Calculations with r2SCAN, performed in the unnamed plane-wave code, provide the elastic constant C11, elastic constant C13 and lattice parameter a of the 14 crystals of space group P3m1 that contain arsenic gathered in the following table.

| crystal | C11 (GPa) | C13 (GPa) | a (Å) |
|---|---|---|---|
| AlGaBAs3 | 154.6 | 40.57 | 3.81 |
| In6SbAs5 | 94.1 | 30.49 | 4.37 |
| In3AsPN | 112.3 | 47.12 | 4.00 |
| TaWMoAs3 | 280.1 | 156.56 | 3.36 |
| Al2InBiAs2 | 89.9 | 32.70 | 4.24 |
| AlGa2AsP2 | 162.9 | 38.73 | 3.91 |
| Al2AsP | 152.0 | 38.98 | 3.94 |
| GaIn2As2P | 113.2 | 34.66 | 4.17 |
| Sc3GaAs4 | 87.5 | 30.81 | 4.53 |
| GaIn2As3 | 108.2 | 32.81 | 4.22 |
| GaAlAs2 | 140.7 | 31.51 | 4.00 |
| AlIn2AsP2 | 125.0 | 38.33 | 4.12 |
| AlB2Sb2As | 188.9 | 34.21 | 3.80 |
| Al2GaAs2P | 152.9 | 38.05 | 3.97 |

In most cases, a crystal with a higher elastic constant C11 than another has a smaller lattice parameter a. An example of an exception is provided by AlIn2AsP2 and In3AsPN. The elastic constant C11 is higher for AlIn2AsP2 (125.0 GPa) than for In3AsPN (112.3 GPa), but the lattice parameter a is larger for AlIn2AsP2, at 4.12 Å against 4.00 Å. The 6 crystals that contain indium have a mean lattice parameter a of 4.19 Å, compared with 3.92 Å for the rest.